# Exercise: band gap and formation energy for crystals of four elements

The table holds calculated band gap and formation energy for 11 crystals of four elements. The method was PBE, and the program was Quantum ESPRESSO. Unlike the other values, the mean atomic mass follows directly from the formula.

```
crystal             band gap (eV)  formation energy (eV/atom)  mean atomic mass (u)
ZnCdSiS4 (Imma)               0.6                       -0.49                    48
TaNbRe2Si8 (P-1)              0.0                       -0.41                    73
TiNbPb2O6 (P4/mmm)            0.0                       -2.16                    65
SrSnB2O6 (R-3)                3.6                       -2.39                    32
In2CuAgSe4 (I-4)              0.0                       -0.43                    90
Sc2Cu3Ru3C2 (P4mm)            0.0                       -0.10                    61
NaLiTa2S6 (R3)                1.0                       -0.95                    58
MgPd3N3F3 (Pm)                0.0                       -0.36                    44
LaYAl2O6 (P-3m1)              3.4                       -3.12                    38
SrCaHf2O6 (P4/mmm)            3.8                       -3.29                    58
LaMg2TaO6 (C2/m)              3.2                       -2.83                    46
```

The formation energy and the band gap mostly move in opposite ways. A crystal with a higher formation energy usually has a smaller band gap. The trend fails for ZnCdSiS4 and TiNbPb2O6. Their formation energy values are -0.49 eV/atom and -2.16 eV/atom. Their band gap values are 0.6 eV and 0.0 eV. The band gap of ZnCdSiS4 is larger, although its formation energy is higher. Now group the crystals. Those that contain oxygen number 5. Their band gap averages 2.8 eV, against 0.3 eV for the others.